Calculated values, PET-MAD-S 1.6 in UPET: change in volume per atom and distance to the site's neighbours for 7 point defects in crystals that contain aluminium, one row per crystal.

| crystal | crystal structure | defect | change in volume (%) | mean distance to neighbours (Å) |
|---|---|---|---|---|
| AlGa5P2N4 | P3m1 | 25% O | 2.8 | 2.041 |
| Hf2Al3Cu | R-3m | Pb-doped, cell of 24 atoms | 2.7 | 2.734 |
| AlCo | CsCl type | In-doped, cell of 32 atoms | 2.3 | 2.522 |
| Al2Cu | I4/mcm | 6.25% Nb | 1.9 | 2.639 |
| Al | fcc | Hg-doped, cell of 27 atoms | 1.7 | 2.877 |
| AlRu | CsCl type | Ag-doped, cell of 32 atoms | 0.8 | 2.681 |
| GaAlAs2 | Cm | 25% Si | -0.6 | 2.419 |

I get the smallest distance to the site's neighbours for AlGa5P2N4 with 25% O (2.041 Å) and the largest distance to the site's neighbours for Hg-doped Al (2.877 Å). I find no clear relation between the change in volume per atom and the distance to the site's neighbours in this table.